## A comparison of density and mean nearest-neighbour distance across crystals that contain mercury

For this report I calculated the density and mean nearest-neighbour distance of 11 crystals that contain mercury, using optB88-vdW in CP2K, and the results are gathered in the table below. The mean atomic mass was not calculated but simply worked out from each formula.

\begin{tabular}{lrrr}
\hline
crystal & density (g/cm³) & mean atomic mass (u) & mean nearest-neighbour distance (Å) \\
\hline
InHgPt (P3m1) & 12.20 & 170.16 & 2.8064 \\
HgTe (zinc blende) & 7.22 & 164.09 & 2.9048 \\
Hg6Te3Se2S (P3m1) & 7.31 & 148.03 & 2.7540 \\
YHg (CsCl type) & 9.34 & 144.75 & 3.2217 \\
Cd3HgTe4 (Pm) & 5.87 & 131.03 & 2.8822 \\
HgS (P6\_3mc) & 7.06 & 116.33 & 2.6082 \\
Zn5Hg2Te6Se (Imm2) & 6.04 & 112.33 & 2.6654 \\
HgF2 (fluorite) & 8.89 & 79.53 & 2.4372 \\
ZnHgSn2O4 (P4mm) & 6.53 & 70.92 & 2.1900 \\
HgSiPN (P3m1) & 6.38 & 68.41 & 2.0013 \\
Zn5HgTeS5 (P3m1) & 4.98 & 67.95 & 2.4149 \\
\hline
\end{tabular}

In most cases a higher density goes with a higher mean atomic mass. One exception concerns HgF2 and Cd3HgTe4. The density is higher for HgF2 (8.89 g/cm³) than for Cd3HgTe4 (5.87 g/cm³), while the mean atomic mass of HgF2, at 79.53 u, is lower than that of Cd3HgTe4, at 131.03 u. The lower density of Cd3HgTe4 compared with HgF2, despite its heavier atoms, is explained by the space they occupy: the volume per atom is 37.0 Å³ for Cd3HgTe4 and 14.9 Å³ for HgF2. Since density is mean atomic mass over volume per atom, the larger volume more than offsets the extra mass. The density is highest for InHgPt, at 12.20 g/cm³, and lowest for Zn5HgTeS5, at 4.98 g/cm³.